Calculated effective electron mass and effective hole mass for crystals of space group Imm2

The following effective electron mass and effective hole mass of 9 crystals of space group Imm2 were calculated with VASP 6.6.1 at the PBEsol level.

```
crystal      electron mass (mₑ)  hole mass (mₑ)
Al2InSb2As                  0.1            0.12
Zn5Te4Se                    0.1            0.19
Hg2SiH2O5                   0.3            2.07
Cd2SiH2O5                   0.4            2.48
ScAlGaN3                    0.5            0.49
BaSrCa2Sb2O                 0.2            0.20
Mg3Zn4Se4S3                 0.2            0.44
Al4Ag3AuO8                  0.6            0.50
Zn2SiH2O5                   0.4            2.57
```

- The effective hole mass of Zn2SiH2O5, 2.57 mₑ, is the largest effective hole mass listed, while that of Al2InSb2As, 0.12 mₑ, is the smallest effective hole mass.
- A larger effective hole mass generally goes with a larger effective electron mass across these crystals.
- Compare Zn2SiH2O5 with Al4Ag3AuO8: the effective hole mass is 2.57 mₑ against 0.50 mₑ, while the effective electron mass is 0.4 mₑ against 0.6 mₑ, so the effective electron mass of Zn2SiH2O5 is smaller despite its larger effective hole mass.
- The same deviation occurs for Hg2SiH2O5 and ScAlGaN3. With an effective hole mass of 2.07 mₑ against 0.49 mₑ, Hg2SiH2O5 has the larger effective hole mass, while its effective electron mass (0.3 mₑ) is smaller than that of ScAlGaN3 (0.5 mₑ).
- For the 3 crystals that contain silicon, the mean effective hole mass comes to 2.37 mₑ, while the other crystals give 0.32 mₑ.
- In Zn2SiH2O5 2.57 mₑ, Cd2SiH2O5 2.48 mₑ, Hg2SiH2O5 2.07 mₑ, one element moves down its group and the effective hole mass falls throughout.